### Crystals that contain tellurium: minimum direct gap, mean nearest-neighbour distance and density

Tabulated are calculated minimum direct gap, mean nearest-neighbour distance and density (PBE, CP2K 2026.2) for 8 crystals that contain tellurium.

| crystal | minimum direct gap (eV) | mean nearest-neighbour distance (Å) | density (g/cm³) |
|---|---|---|---|
| Li2Te (antifluorite) | 3.10 | 2.823 | 3.4 |
| Ca2TeSe (R-3m) | 2.51 | 3.067 | 4.0 |
| Li2AlGaTe4 (I-4) | 1.85 | 2.677 | 4.2 |
| RbInTe2 (I4/mcm) | 1.22 | 3.094 | 4.9 |
| Zn2TeS (P-4m2) | 0.84 | 2.480 | 4.9 |
| SnPb2Te2Se (Imm2) | 0.77 | 3.034 | 7.1 |
| Pb5Te4Se (I4/mmm) | 0.57 | 3.204 | 7.8 |
| MgCu2SiTe4 (I-4) | 0.38 | 2.630 | 4.9 |

Pb5Te4Se has the highest density (7.8 g/cm³), Li2Te the lowest (3.4 g/cm³). A larger minimum direct gap tends to go with a lower density. An exception is SnPb2Te2Se: its minimum direct gap is larger than that of MgCu2SiTe4 (0.77 eV against 0.38 eV), yet its density is higher (7.1 g/cm³ against 4.9 g/cm³). The 3 crystals that contain selenium have a mean density of 6.3 g/cm³, against 4.5 g/cm³ for the rest.